For 12 crystals of 5 elements, the formation energy, transverse speed of sound and bulk modulus were calculated with MACE-MPA-0 using MACE, and the results are given below.

\begin{tabular}{lrrrr}
\hline
crystal & structure & formation energy (eV/atom) & transverse speed of sound (km/s) & bulk modulus (GPa) \\
\hline
CaMgSnPBr3 & Pmmm & -1.1389 & 2.12 & 34.22 \\
AlGaInSb2As & C2 & -0.1914 & 2.18 & 48.99 \\
Ga3InSbAs2P & Pm & -0.2249 & 2.26 & 52.50 \\
Al2GaIn3As4P2 & C2 & -0.3391 & 2.50 & 66.00 \\
Si4Ge3Sn2Pb2C5 & Pm & 0.5226 & 2.19 & 80.14 \\
ScInSiSnO7 & P1 & -2.4749 & 2.98 & 105.35 \\
ZnAl2In2CdO8 & Imm2 & -2.0995 & 3.26 & 148.02 \\
VCoNiRuSi8 & Cm & -0.2960 & 3.10 & 150.02 \\
Ti2MnAl2FePt2 & P-4m2 & -0.7024 & 2.49 & 168.19 \\
Ti2TaNbCu2Ru2 & Pmm2 & -0.2223 & 2.13 & 173.58 \\
ZrHfTiSiO8 & I-4m2 & -3.3138 & 3.53 & 198.35 \\
ZrHfSiGeO8 & P2 & -2.9832 & 3.71 & 217.26 \\
\hline
\end{tabular}

- Crystals with a higher formation energy mostly have a lower transverse speed of sound.
- Ga3InSbAs2P departs from this pattern relative to CaMgSnPBr3. Its formation energy is higher, -0.2249 eV/atom against -1.1389 eV/atom, while its transverse speed of sound is higher, 2.26 km/s against 2.12 km/s.
- At 0.5226 eV/atom, the formation energy of Si4Ge3Sn2Pb2C5 is the highest in the table. The lowest is that of ZrHfTiSiO8, at -3.3138 eV/atom.